## Table of elastic constant C11, volume per atom, minimum optical phonon frequency and transverse speed of sound: crystals of space group R3

The elastic constant C11, volume per atom, minimum optical phonon frequency and transverse speed of sound of 15 crystals of space group R3 were computed with MACE 0.3.16, using MACE-MPA-0, and are shown in the following table.

```
crystal     C11 (GPa)  volume per atom (Å³)  min. optical phonon at Γ (cm⁻¹)  transverse speed of sound (km/s)
CsNiP3O9        79.32                16.575                               30                              3.14
CsLiBi2O6       89.38                15.692                               86                              2.27
Sc2AlInS6      126.88                20.595                               86                              3.08
Si5Ge2PbC4     145.64                14.942                               50                              2.75
GaFeBi2O6      211.35                12.853                               83                              2.30
Pt4SbAs7       213.29                19.066                               87                              2.47
Ni2PtTeO6      230.69                11.822                              137                              2.58
Zn3TeO6        246.70                11.229                               94                              2.49
Hf2ZnCdO6      259.09                12.662                               99                              2.06
Zr2FeCuO6      263.01                12.184                               77                              3.02
Ni3RuSi3Ge     265.78                12.104                              112                              2.99
LaSc2AlO6      268.86                12.244                               80                              3.58
ScGa5N6        275.69                12.013                              134                              3.91
Ti2GaCuO6      307.18                10.557                               77                              3.44
Mg2ZrSiO6      318.05                10.320                              193                              4.52
```

As a rule, the volume per atom is smaller where the elastic constant C11 is higher, though the rule is not strict. The tendency does not hold for LaSc2AlO6 and Ni2PtTeO6. With 268.86 GPa against 230.69 GPa, LaSc2AlO6 has the higher elastic constant C11, but with 12.244 Å³ against 11.822 Å³, its volume per atom is larger. With an elastic constant C11 of 211.35 GPa for GaFeBi2O6 and 213.29 GPa for Pt4SbAs7, the two are almost equal in elastic constant C11. Their volume per atom, however, differs clearly: 12.853 Å³ against 19.066 Å³. The elastic constant C11 ranges from 79.32 GPa for CsNiP3O9 to 318.05 GPa for Mg2ZrSiO6.